The table lists the mean nearest-neighbour distance, Poisson's ratio and density of 11 crystals of space group P4/mmm that contain sulfur. All values were calculated with PBEsol in VASP 6.6.1.

| crystal | mean nearest-neighbour distance (Å) | Poisson's ratio | density (g/cm³) |
|---|---|---|---|
| LaSc2S4Cl | 2.5281 | 0.38 | 2.9 |
| LaSc2S4Br | 2.5587 | 0.38 | 3.2 |
| LaSc2S4I | 2.5840 | 0.38 | 3.4 |
| YScS2 | 2.6626 | 0.29 | 4.4 |
| Ge4Se3S | 2.7201 | 0.20 | 5.6 |
| ScPbS2 | 2.7841 | 0.31 | 6.1 |
| Y2SeS | 2.7894 | 0.31 | 5.5 |
| LaYS2 | 2.8219 | 0.30 | 5.4 |
| CaPbS2 | 2.8914 | 0.26 | 5.3 |
| BaMgS2 | 2.9524 | 0.26 | 3.6 |
| Sr2TeS | 3.1654 | 0.24 | 4.4 |

- Among the crystals, 4 contain lanthanum. On average, their Poisson's ratio is 0.36. The remaining crystals average 0.27.
- The Poisson's ratio and the mean nearest-neighbour distance tend to move in opposite directions. A higher Poisson's ratio mostly goes with a smaller mean nearest-neighbour distance.
- The tendency does not hold for LaYS2 and Ge4Se3S. The Poisson's ratio of LaYS2 is higher (0.30, against 0.20 for Ge4Se3S). Its mean nearest-neighbour distance is larger (2.8219 Å, against 2.7201 Å).
- Compare also Y2SeS with YScS2. Y2SeS has the higher Poisson's ratio of the two (0.31 and 0.29). Even so, the mean nearest-neighbour distance of Y2SeS is larger: 2.7894 Å, against 2.6626 Å for YScS2.

Some of these crystals exist only on paper. Calculations of this kind do not show which ones can be made.